## Computed maximum atomic spin moment and defect formation energy for point defects in crystals that contain chromium

The table lists the maximum atomic spin moment and defect formation energy of 6 point defects in crystals that contain chromium, calculated with LDA in VASP.

| crystal | crystal structure | defect | max. spin moment of an atom (μB) | defect formation energy (eV) |
|---|---|---|---|---|
| CrClO | – | O vacancy, sheet, cell of 23 atoms | 2.802 | 5.250 |
| Cr2CuSe4 | spinel | Cu vacancy, cell of 27 atoms | 2.556 | 0.567 |
| CrAuO2 | C2/m | Cr vacancy, cell of 31 atoms | 2.548 | 3.050 |
| Cr2Te3 | R-3 | Te interstitial, cell of 31 atoms | 2.545 | 2.607 |
| CrPdO2 | C2/m | B interstitial, cell of 33 atoms | 2.301 | 1.122 |
| CrN | rock salt | N vacancy, cell of 31 atoms | 1.771 | -0.232 |

The N vacancy in CrN marks the lower end of the defect formation energy values with -0.232 eV, and the O vacancy in CrClO the upper end with 5.250 eV. A higher defect formation energy tends to go with a larger maximum atomic spin moment in this table. Counter to this tendency, the maximum atomic spin moment of the Te interstitial in Cr2Te3 (2.545 μB) is smaller than that of the Cu vacancy in Cr2CuSe4 (2.556 μB), even though the defect formation energy of the Te interstitial in Cr2Te3 is higher (2.607 eV vs 0.567 eV).